## A table of point defects in crystals that contain bromine and their defect formation energy, outward shift of the neighbours and maximum shift of a host atom

We calculated the defect formation energy, outward shift of the neighbours and maximum shift of a host atom for 9 point defects in crystals that contain bromine with MACE-MPA-0+D3(BJ) in MACE 0.3.16, and the results are listed below.

| crystal | crystal structure | defect | defect formation energy (eV) | mean outward shift of neighbours (Å) | max. shift of a host atom (Å) |
|---|---|---|---|---|---|
| MgBr2 | CdI2 type | Mg vacancy, −0.5% biaxial strain in the (0001) plane, cell of 26 atoms | 0.2 | 0.065 | 0.069 |
| Cs2ZrI3Br3 | R3m | Cs vacancy (site 2 of 2), cell of 35 atoms | 3.8 | 0.019 | 0.072 |
| Sn2I3Br | P3m1 | I-on-Br antisite, cell of 24 atoms | 0.3 | 0.080 | 0.111 |
| CdBr2 | R-3m | Cd vacancy, cell of 35 atoms | -0.4 | 0.104 | 0.112 |
| CsBr | I4/mmm | Cs vacancy, −1.5% biaxial strain in the (001) plane, cell of 31 atoms | -1.1 | 0.117 | 0.127 |
| Li3BrO | Pm-3m | O vacancy, cell of 39 atoms | 5.7 | 0.156 | 0.156 |
| Na3BrCl2 | I4/mmm | Cl vacancy, cell of 29 atoms | 4.0 | 0.160 | 0.176 |
| BeBr2 | Ibam | Br vacancy, cell of 29 atoms | 1.3 | 0.363 | 0.369 |
| Sr4SiIBr3 | P-43m | Br vacancy, cell of 35 atoms | 3.9 | 0.146 | 0.516 |

Crystals with a larger maximum shift of a host atom mostly have a larger outward shift of the neighbours as well. The Br vacancy in Sr4SiIBr3 and the Cl vacancy in Na3BrCl2 go against this. With 0.516 Å, the Br vacancy in Sr4SiIBr3 has the larger maximum shift of a host atom (for the Cl vacancy in Na3BrCl2 it is 0.176 Å), but the outward shift of the neighbours of the Br vacancy in Sr4SiIBr3, 0.146 Å, is smaller than that of the Cl vacancy in Na3BrCl2, 0.160 Å. The outward shift of the neighbours runs from 0.019 Å for the Cs vacancy in Cs2ZrI3Br3 up to 0.363 Å for the Br vacancy in BeBr2.

All defects here are neutral, and their energies are for atoms exchanged with the pure elements.